The values below are calculated with r2SCAN in the unnamed plane-wave code and cover the maximum shift of a host atom, outward shift of the neighbours and defect formation energy of 7 point defects in crystals that contain titanium.

| crystal | crystal structure | defect | max. shift of a host atom (Å) | mean outward shift of neighbours (Å) | defect formation energy (eV) |
|---|---|---|---|---|---|
| TiNbGe4 | F222 | Nb vacancy, cell of 35 atoms | 0.18 | -0.068 | 2.718 |
| Ti2NbAl9 | C2/m | Al vacancy (site 5 of 5), cell of 35 atoms | 0.06 | -0.024 | 2.828 |
| Ba2SrTi3O9 | Pm | Ti-on-Ba antisite (site 2 of 2), cell of 30 atoms | 0.40 | -0.032 | 3.051 |
| Ti3CN2 | C2/m | Ti vacancy (site 2 of 4), cell of 35 atoms | 0.12 | 0.083 | 4.721 |
| ZrHfTi2Si8 | Amm2 | Si vacancy (site 4 of 6), cell of 35 atoms | 0.11 | 0.001 | 1.441 |
| Ti2NbWO8 | Pm | O vacancy (site 4 of 8), cell of 23 atoms | 0.23 | 0.019 | 5.698 |
| TiNi5 | F-43m | Ti vacancy, cell of 23 atoms | 0.07 | 0.016 | 3.926 |

The outward shift of the neighbours ranges from -0.068 Å for the Nb vacancy in TiNbGe4 to 0.083 Å for the Ti vacancy in Ti3CN2. Crystals with a larger outward shift of the neighbours tend to have a higher defect formation energy as well, although the trend is not strict. The Si vacancy in ZrHfTi2Si8 departs from this trend: its outward shift of the neighbours is larger than that of the Ti-on-Ba antisite in Ba2SrTi3O9 (0.001 Å against -0.032 Å), yet its defect formation energy is lower (1.441 eV against 3.051 eV).